Calculated distance to the site's neighbours and change in volume per atom of point defects in crystals that contain nitrogen

This data set lists the distance to the site's neighbours and change in volume per atom of 16 point defects in crystals that contain nitrogen. All values were calculated with MACE-MPA-0 in MACE.

| crystal | crystal structure | defect | mean distance to neighbours (Å) | change in volume (%) |
|---|---|---|---|---|
| ZrTi3Cr2N6 | P2/m | 8.33% C | 2.064 | -0.02 |
| ZrHfN2 | Pmma | 12.5% Pb | 2.477 | 2.47 |
| GaIn5N6 | P3m1 | Mg-doped, cell of 36 atoms | 2.126 | -0.72 |
| Sc5In2N7 | C2/m | S-doped, cell of 28 atoms | 2.454 | 3.52 |
| MoN | P6_3mc | 12.5% Sn | 2.247 | 3.91 |
| Si3N4 | P6_3/m | 8.33% B | 1.612 | -2.54 |
| ScInN2 | R-3m | Zr-doped, +1.6% biaxial strain in the (0001) plane, cell of 28 atoms | 2.292 | -0.08 |
| Sc3InN | Pm-3m | Sn-doped, cell of 35 atoms | 3.172 | -0.21 |
| Al2Ga2AsN3 | Cm | 12.5% Pb | 2.259 | 3.12 |
| Si3Ge3N8 | P-6 | 6.25% O | 1.930 | 1.09 |
| ZrN | NiAs type | 12.5% Hf | 2.272 | -0.73 |
| Sc2InN3 | Immm | Ti-doped, cell of 30 atoms | 2.182 | -1.21 |
| HfTiN2 | Cmmm | V-doped, cell of 24 atoms | 2.204 | -0.48 |
| Al5InN6 | P3m1 | 20% Ge | 1.948 | 4.72 |
| AlGaIn2N4 | I-4 | Pb-doped, cell of 32 atoms | 2.256 | 1.47 |
| Zr2Hf5N7 | Immm | 10% Ta | 2.285 | -0.48 |

The largest distance to the site's neighbours in the table belongs to Sn-doped Sc3InN (3.172 Å), and the smallest to Si3N4 with 8.33% B (1.612 Å). There is no discernible trend connecting change in volume per atom with distance to the site's neighbours in this set.